Results for yttrium-doped crystals: change in volume per atom and distance to the site's neighbours

The table below lists the change in volume per atom and distance to the site's neighbours of 6 yttrium-doped crystals. All values were calculated with LDA in VASP 6.6.1.

| crystal | crystal structure | defect | change in volume (%) | mean distance to neighbours (Å) |
|---|---|---|---|---|
| MgZn3O4 | P3m1 | Y-doped, cell of 32 atoms | 3.571 | 2.10 |
| MgZn2O3 | Cmc2_1 | Y-doped, cell of 36 atoms | 3.135 | 2.12 |
| MgZnO2 | P3m1 | Y-doped, cell of 36 atoms | 3.145 | 2.14 |
| ZrO2 | P2_1/c | Y-doped, cell of 24 atoms | 2.492 | 2.25 |
| BaSrO2 | R-3m | Y-doped, cell of 28 atoms | −2.457 | 2.34 |
| HfC | rock salt | Y-doped, cell of 32 atoms | 1.416 | 2.37 |

As a rule, where the distance to the site's neighbours is larger, the change in volume per atom is smaller. The tendency does not hold for Y-doped MgZnO2 compared with Y-doped MgZn2O3. With 2.14 Å its distance to the site's neighbours is larger than the 2.12 Å of Y-doped MgZn2O3, while its change in volume per atom of 3.145 % is larger than 3.135 %. Of all crystals in the table, Y-doped HfC has the largest distance to the site's neighbours, at 2.37 Å, and Y-doped MgZn3O4 the smallest, at 2.10 Å.